For 6 crystals of the CdI2 type, the bulk modulus and elastic constant C11 given here come from SevenNet-0+D3(BJ) calculations run in SevenNet.

| crystal | bulk modulus (GPa) | C11 (GPa) |
|---|---|---|
| HfSe2 | 36.8 | 100 |
| ZrSe2 | 34.0 | 91 |
| MgCl2 | 19.4 | 66 |
| MgBr2 | 17.0 | 56 |
| CdCl2 | 18.0 | 50 |
| MgI2 | 15.7 | 41 |

A higher bulk modulus generally goes with a higher elastic constant C11 across these crystals. Compare CdCl2 with MgBr2: the bulk modulus is 18.0 GPa against 17.0 GPa, while the elastic constant C11 is 50 GPa against 56 GPa, so the elastic constant C11 of CdCl2 is lower despite its higher bulk modulus. HfSe2 has the highest bulk modulus in the table (36.8 GPa), and MgI2 has the lowest bulk modulus (15.7 GPa).